### Calculated maximum gap near the Fermi level and change in volume per atom for point defects in crystals that contain oxygen

None of the values in this table are measured. The maximum gap near the Fermi level and change in volume per atom of these 12 point defects in crystals that contain oxygen come from PBE calculations carried out in SIESTA.

| crystal | crystal structure | defect | max. gap near the Fermi level (eV) | change in volume (%) |
|---|---|---|---|---|
| Ba2TiSnO6 | P4mm | 8.33% F | 1.44 | 4.80 |
| ScGa2InO6 | R3 | 25% Sn | 1.66 | 4.63 |
| MgO | wurtzite | In-doped, cell of 36 atoms | 2.54 | 3.13 |
| HfSnPb2O6 | Amm2 | 8.33% N | 1.16 | 1.11 |
| Mg6ZnO7 | R-3m | 4.76% N | 2.46 | 0.76 |
| CdO | rock salt | H-doped, cell of 32 atoms | 0.45 | 0.53 |
| Sr5CdO6 | Pmmm | Pb-doped, cell of 24 atoms | 1.56 | 0.44 |
| CdSnO3 | C2/m | Ga-doped, cell of 30 atoms | 0.35 | -0.33 |
| SrTiO3 | P4/mmm | Bi-doped, +1% biaxial strain in the (001) plane, cell of 30 atoms | 2.04 | -0.44 |
| WMoO6 | P4mm | 8.33% H | 0.27 | -0.88 |
| HfO2 | P2_1/c | 25% Nb | 2.83 | -1.11 |
| In2O3 | R-3c | 12.5% Si | 0.54 | -4.14 |

For this set of crystals, change in volume per atom and maximum gap near the Fermi level appear to be unrelated. Of all the crystals listed, Ba2TiSnO6 with 8.33% F has the largest change in volume per atom (4.80 %) and In2O3 with 12.5% Si the smallest (-4.14 %).